Results for crystals that contain tellurium: shear modulus and transverse speed of sound

Listed below are 16 crystals that contain tellurium with their shear modulus and transverse speed of sound, as obtained from PBE calculations in VASP.

```
crystal,shear modulus (GPa),transverse speed of sound (km/s)
KNa3Te2 (P-4m2),7,1.6
MnCdTe2 (P4/mmm),23,1.9
NbTe4 (P4/mcc),20,1.8
Cd3Te2Se (Imm2),14,1.6
ZnTe (wurtzite),22,2.0
SiTeO4 (Cmmm),86,4.0
ZnCdTe2 (I-42d),17,1.8
ZnCd3TeSe3 (R3m),16,1.8
TiRuTe (half-Heusler),54,2.6
Sc2TeO2 (I4/mmm),42,2.9
Mg5HgTe4Se2 (P3m1),13,1.8
RuTe2 (Pa-3),77,3.0
MgTe2 (Pa-3),22,2.1
MgCdHg2Te3S (Pm),13,1.5
Mg3Te2Se (P3m1),14,2.0
Mg3Zn2CdTe6 (P3m1),15,1.8
```

Among the listed crystals, the shear modulus of SiTeO4 is highest and that of KNa3Te2 is lowest, with 86 GPa and 7 GPa respectively. For most crystals in the table, a higher transverse speed of sound is accompanied by a higher shear modulus. One deviation is found for Mg3Te2Se and NbTe4. The transverse speed of sound is 2.0 km/s for Mg3Te2Se and 1.8 km/s for NbTe4, while the shear modulus is 14 GPa and 20 GPa, so the shear modulus of Mg3Te2Se is lower despite its higher transverse speed of sound.